The following table reports calculated distance to the site's neighbours and density of states near the Fermi level for 10 point defects in crystals that contain phosphorus. The calculations were made with PBEsol, and GPAW was used throughout.

| crystal | crystal structure | defect | mean distance to neighbours (Å) | DOS within 0.4 eV of the Fermi level (states/eV per atom) |
|---|---|---|---|---|
| AlBP2 | C2/m | 12.5% Ge | 2.046 | 0.1 |
| InB3P4 | P-4m2 | 12.5% Se | 2.163 | 0.2 |
| YP | rock salt | 25% Zr | 2.746 | 0.2 |
| Au2PbP2 | Cmcm | Bi-doped, cell of 30 atoms | 3.183 | 0.3 |
| NbP | WC type | 5.56% Cr, +1.5% biaxial strain in the (0001) plane | 2.451 | 0.3 |
| MoP | P6_3/mmc | 25% C | 2.255 | 0.4 |
| ScRuP | P-62m | 16.7% S | 2.485 | 0.4 |
| Ca2P | R-3m | 25% O, −1% biaxial strain in the (0001) plane | 2.564 | 0.5 |
| LiFeP | P4/nmm | 25% Sb | 2.469 | 0.6 |
| Fe2PCl | – | 25% Si, sheet | 2.303 | 0.7 |

The values of density of states near the Fermi level lie between 0.1 states/eV per atom, found for AlBP2 with 12.5% Ge, and 0.7 states/eV per atom, found for Fe2PCl with 25% Si. Comparison of the distance to the site's neighbours with the density of states near the Fermi level reveals no consistent tendency in either direction. NbP with 5.56% Cr and LiFeP with 25% Sb have nearly the same distance to the site's neighbours (2.451 Å and 2.469 Å) but clearly different values of density of states near the Fermi level (0.3 states/eV per atom and 0.6 states/eV per atom).